Calculated work function and density of states near the Fermi level for films that contain sodium

For 9 films that contain sodium I give here the work function and density of states near the Fermi level. The values come from my own calculations with PBE, run in Quantum ESPRESSO.

| crystal | crystal structure | film | work function (eV) | DOS within 0.2 eV of the Fermi level (states/eV per atom) |
|---|---|---|---|---|
| NaCuAs(11-20) | P6_3/mmc | 8.1 Å | 4.439 | 0.99 |
| Na2Mn3Al5Ge5(100) | – | 10 Å, Na at the surface | 2.275 | 0.48 |
| Na2SeO(110) | P4/mmm | 4.1 Å | 3.987 | 1.05 |
| NaFeO2(11-20) | R-3m | 4.6 Å | 3.322 | 0.39 |
| NaTl(110) | CsCl type | 13.6 Å | 3.018 | 0.59 |
| NaIn(001) | Fd-3m | 9.3 Å | 2.979 | 0.54 |
| NaHg(001) | Cmcm | 8.0 Å | 2.946 | 0.40 |
| NaLa2Tl3(110) | – | 8 Å, La at the surface | 3.192 | 0.67 |
| NaTl3Cd2(110) | – | 8 Å, Cd at the surface | 3.757 | 0.65 |

A larger work function mostly goes with a higher density of states near the Fermi level in this table. NaFeO2(11-20) has a larger work function than NaIn(001) (3.322 eV against 2.979 eV), yet its density of states near the Fermi level is lower: 0.39 states/eV per atom against 0.54 states/eV per atom. The work function ranges from 2.275 eV for Na2Mn3Al5Ge5(100) to 4.439 eV for NaCuAs(11-20).